# Point defects in crystals that contain titanium and their calculated change in volume per atom and density of states near the Fermi level

The change in volume per atom and density of states near the Fermi level given below for 15 point defects in crystals that contain titanium come from calculations with r2SCAN in the unnamed code.

\begin{tabular}{lrrrr}
\hline
crystal & crystal structure & defect & change in volume (\%) & DOS within 0.4 eV of the Fermi level (states/eV per atom) \\
\hline
HfTiSi4 & C2/m & 12.5\% Al & 0.945 & 0.23 \\
Zr4HfTiN6 & Cm & S-doped, cell of 36 atoms & 2.915 & 0.30 \\
TiTa2Si2 & P4/mbm & Ge-doped, cell of 30 atoms & 0.478 & 0.32 \\
Zr3HfTiN5 & R3m & Mo-doped, cell of 40 atoms & -0.637 & 0.33 \\
Ti2GaC & P6\_3/mmc & N-doped, cell of 32 atoms & -0.699 & 0.35 \\
Ti4Si5Ge3 & C2 & Al-doped, cell of 36 atoms & 0.104 & 0.36 \\
Hf2Ti5N7 & C2/m & 14.3\% C & 0.915 & 0.37 \\
ZrTiSi2 & P2\_1/m & 12.5\% Al & 1.586 & 0.39 \\
Ti2GaN & P6\_3/mmc & Si-doped, cell of 32 atoms & -0.690 & 0.42 \\
TiTaSi4 & Amm2 & As-doped, cell of 30 atoms & 1.002 & 0.42 \\
TiSi & Pnma & Pt-doped, cell of 32 atoms & 1.508 & 0.48 \\
TiVSiGe & Pmm2 & Ta-doped, cell of 32 atoms & 0.505 & 0.59 \\
TiAl & C2/m & Nb-doped, cell of 36 atoms & 0.268 & 0.62 \\
TiSe & NiAs type & Zr-doped, cell of 36 atoms & 1.089 & 0.67 \\
Ti & hcp & 3.12\% Sr & 2.751 & 1.16 \\
\hline
\end{tabular}

Of all the crystals listed, S-doped Zr4HfTiN6 has the largest change in volume per atom (2.915 %) and N-doped Ti2GaC the smallest (-0.699 %). Across this set, knowing the density of states near the Fermi level of a crystal says little about its change in volume per atom.